## Table of density of states near the Fermi level and lattice parameter a for crystals of space group P3m1 that contain nitrogen

In this experiment 11 crystals of space group P3m1 that contain nitrogen were calculated with PBEsol in GPAW 26.7.0, and their density of states near the Fermi level and lattice parameter a are set out below.

| crystal | DOS within 0.2 eV of the Fermi level (states/eV per atom) | a (Å) |
|---|---|---|
| HfTa2CN2 | 0.37 | 3.14 |
| ZrTaWN3 | 0.43 | 3.12 |
| ZrTiTaN3 | 0.40 | 3.10 |
| ZrTiMoN3 | 0.51 | 3.07 |
| ZrTiWN3 | 0.45 | 3.06 |
| ZrHf2MoN4 | 0.41 | 3.04 |
| HfWCN | 0.37 | 2.97 |
| TaMoCN | 0.27 | 2.91 |
| RuWCN | 0.48 | 2.85 |
| B3AsN2 | 0.10 | 2.80 |
| VRuCN | 0.51 | 2.80 |

A mean lattice parameter a of 3.08 Å is found for the 5 crystals that contain zirconium, and of 2.91 Å for the rest. Ordering the crystals by lattice parameter a does not bring the density of states near the Fermi level into any recognisable order.